None of the values in this table are measured. The Fermi velocity and density of these 14 crystals of three elements come from RPBE calculations carried out in GPAW 26.7.0.

| crystal | structure | mean Fermi velocity (×10⁵ m/s) | density (g/cm³) |
|---|---|---|---|
| HfCoSi | half-Heusler | 1.818 | 8.87 |
| BeCo2Ge | Heusler | 2.710 | 7.78 |
| Cd2TeO | P3m1 | 3.235 | 5.81 |
| HfRuN2 | P4/mmm | 3.241 | 11.43 |
| VNiPt | Imm2 | 3.380 | 12.55 |
| ZrVC2 | P4/mmm | 3.828 | 6.10 |
| NiPtMo | Imm2 | 3.965 | 13.66 |
| TiVC2 | P4/mmm | 4.134 | 5.22 |
| NbNiPt | Imm2 | 4.227 | 12.85 |
| Al2NiRh | P4/mmm | 4.554 | 6.78 |
| AlSbP2 | P-4m2 | 4.750 | 3.37 |
| AlCuIr | half-Heusler | 4.762 | 9.91 |
| NbVC2 | P4/mmm | 4.909 | 6.69 |
| NiPtSi2 | P4mm | 5.534 | 9.44 |

Knowing the density of a crystal here tells you little about its Fermi velocity. Averaged over the 3 crystals that contain aluminium, the Fermi velocity is 4.689 ×10⁵ m/s, compared with 3.726 ×10⁵ m/s for the remaining ones. If we sort the table by Fermi velocity, NiPtSi2 comes out on top with 5.534 ×10⁵ m/s and HfCoSi at the bottom with 1.818 ×10⁵ m/s.